This table covers 12 point defects in crystals that contain strontium. The density of states near the Fermi level and defect formation energy shown for each were calculated with PBEsol, with VASP as the code.

| crystal | crystal structure | defect | DOS within 0.4 eV of the Fermi level (states/eV per atom) | defect formation energy (eV) |
|---|---|---|---|---|
| SrPtSb | P-6m2 | Sb vacancy, +0.75% biaxial strain in the (0001) plane, cell of 23 atoms | 0.53 | 3.038 |
| SrYPb6 | Fm-3m | Sr vacancy, cell of 31 atoms | 0.47 | 1.911 |
| Sr2Cd5Pt5 | Amm2 | Cd vacancy (next to 2 Cd and 6 Pt), cell of 35 atoms | 0.41 | 0.989 |
| SrCaCu2O4 | P4/mmm | Ca vacancy, cell of 31 atoms | 0.36 | 7.633 |
| SrAg2Si2 | I4/mmm | Si vacancy, cell of 24 atoms | 0.35 | 1.647 |
| SrPtGe3 | I4mm | Pt vacancy, cell of 24 atoms | 0.34 | 2.562 |
| Sr3Zn4Sb4 | Immm | Zn vacancy, cell of 32 atoms | 0.33 | -0.519 |
| SrAuSi3 | I4mm | Si vacancy (5-fold site), +0.75% biaxial strain in the (001) plane, cell of 24 atoms | 0.30 | 1.544 |
| SrCu2Sb2 | P4/nmm | Sr interstitial, cell of 31 atoms | 0.28 | 2.989 |
| SrZn13 | Fm-3c | Sr interstitial, cell of 29 atoms | 0.24 | 7.210 |
| SrSnP | P4/nmm | Sn interstitial, cell of 25 atoms | 0.24 | 1.542 |
| SrCd2Sb2 | P-3m1 | Cd-on-Sb antisite, cell of 30 atoms | 0.21 | 1.853 |

The defect formation energy and the density of states near the Fermi level appear unrelated in this table, at least in any clear way. Defect energies are given for neutral defects, with atoms exchanged with the pure elements.